## Computed transverse speed of sound and bulk modulus for a set of crystals that contain vanadium

The following table contains calculated transverse speed of sound and bulk modulus for 11 crystals that contain vanadium. All calculations used PET-MAD-S 1.6+D3(BJ) and were run in UPET. The calculations say nothing about whether all of these crystals can be made. Some of them have so far been described only on paper.

```
crystal            transverse speed of sound (km/s)  bulk modulus (GPa)
VAgO3 (Fd-3m)                                  2.49                 153
Li2VBiO6 (R3)                                  3.19                 115
V2AuSbO7 (C2)                                  2.04                  36
V2AlBiO8 (P-1)                                 2.80                  92
V4AlGaBi2O16 (P1)                              2.70                  91
TaNb2VO10 (P1)                                 3.09                 131
SrV2O6 (Fm-3m)                                 5.41                 209
VAlC2 (R3m)                                    4.29                 174
TaVCdO6 (P-1)                                  2.79                 114
V2CdO6 (Fm-3m)                                 4.44                 222
NbVO5 (Pmn2_1)                                 3.15                 116
```

The bulk modulus and the transverse speed of sound are positively correlated in this set, in that a higher bulk modulus usually goes together with a higher transverse speed of sound. The trend does not hold for VAgO3 and Li2VBiO6. The bulk modulus is higher for VAgO3 (153 GPa) than for Li2VBiO6 (115 GPa), but the transverse speed of sound of VAgO3, 2.49 km/s, is lower than the 3.19 km/s of Li2VBiO6. Across the table, the bulk modulus is highest for V2CdO6 (222 GPa) and lowest for V2AuSbO7 (36 GPa).